### Computed density and volume per atom for crystals that contain tantalum

Using VASP, the density and volume per atom of 11 crystals that contain tantalum were calculated with PBEsol. The results are tabulated below. Unlike the other columns, the mean atomic mass follows from the formula alone.

<table>
<tr><th>crystal</th><th>structure</th><th>density (g/cm³)</th><th>volume per atom (Å³)</th><th>mean atomic mass (u)</th></tr>
<tr><td>TaNbN</td><td>P1</td><td>12.119</td><td>13.15</td><td>96</td></tr>
<tr><td>Ta2CrW3C6</td><td>Cm</td><td>13.912</td><td>10.32</td><td>86</td></tr>
<tr><td>Ta2Nb2SiN2</td><td>I-4m2</td><td>10.441</td><td>13.72</td><td>86</td></tr>
<tr><td>Ta2Pb2O7</td><td>Fd-3m</td><td>9.630</td><td>13.92</td><td>81</td></tr>
<tr><td>Ta2NbWS8</td><td>P-1</td><td>6.427</td><td>19.27</td><td>75</td></tr>
<tr><td>TaAgO3</td><td>R3c</td><td>9.351</td><td>11.96</td><td>67</td></tr>
<tr><td>Ta2Nb5C7</td><td>C2/m</td><td>9.825</td><td>10.99</td><td>65</td></tr>
<tr><td>Ta2Sn2O7</td><td>Fd-3m</td><td>7.917</td><td>13.56</td><td>65</td></tr>
<tr><td>TaRhO4</td><td>I4_1md</td><td>8.669</td><td>11.11</td><td>58</td></tr>
<tr><td>TaNb4CrN6</td><td>P3m1</td><td>9.303</td><td>10.24</td><td>57</td></tr>
<tr><td>NaLi3Ta4O12</td><td>R32</td><td>7.290</td><td>10.93</td><td>48</td></tr>
</table>

Of the listed crystals, Ta2CrW3C6 has the highest density, at 13.912 g/cm³, and Ta2NbWS8 the lowest, at 6.427 g/cm³. Crystals with a higher density mostly have a higher mean atomic mass as well. An exception is seen for TaNb4CrN6 and Ta2NbWS8: TaNb4CrN6 has the higher density of the two (9.303 g/cm³ against 6.427 g/cm³), yet its mean atomic mass is lower (57 u against 75 u). That Ta2NbWS8 is less dense than TaNb4CrN6 despite heavier atoms is due to the room the atoms take up. Each occupies 19.27 Å³, compared with 10.24 Å³ in TaNb4CrN6, and density is mean atomic mass over volume per atom.